Calculated values of surface energy, electron affinity and minimum direct gap follow for 16 films with (110) faces. Method: LDA. Program: CP2K 2026.2.

```
crystal,crystal structure,film,surface energy (J/m²),electron affinity (eV),minimum direct gap (eV)
AlN(110),zinc blende,7.8 Å,2.627,3.157,2.64
MgO(110),rock salt,8.8 Å,2.620,2.901,1.84
BP(110),zinc blende,14.4 Å,2.413,5.377,1.25
ZrNiSn(110),half-Heusler,4.3 Å,2.031,4.126,0.35
ZrO2(110),I4_1/amd,4.2 Å,2.029,2.882,2.70
ZnO(110),zinc blende,6.4 Å,1.222,4.929,1.37
YPO4(110),I4_1/amd,4.9 Å,1.194,3.240,4.41
GaP(110),zinc blende,11.5 Å,1.014,4.443,1.65
AlSb(110),zinc blende,11.0 Å,0.735,4.492,1.17
CdGeAs2(110),I-42d,16.8 Å,0.690,4.433,0.59
InAs(110),zinc blende,8.6 Å,0.629,4.149,0.82
In2SbAs(110),I-42d,8.9 Å,0.567,4.049,0.78
GaSb(110),zinc blende,4.3 Å,0.545,4.011,1.29
CdSe(110),zinc blende,6.5 Å,0.458,4.248,1.45
Na2Se(110),antifluorite,14.5 Å,0.456,2.941,1.98
ZnTe(110),zinc blende,17.1 Å,0.420,3.500,1.69
```

The surface energy and the minimum direct gap appear unrelated across this table.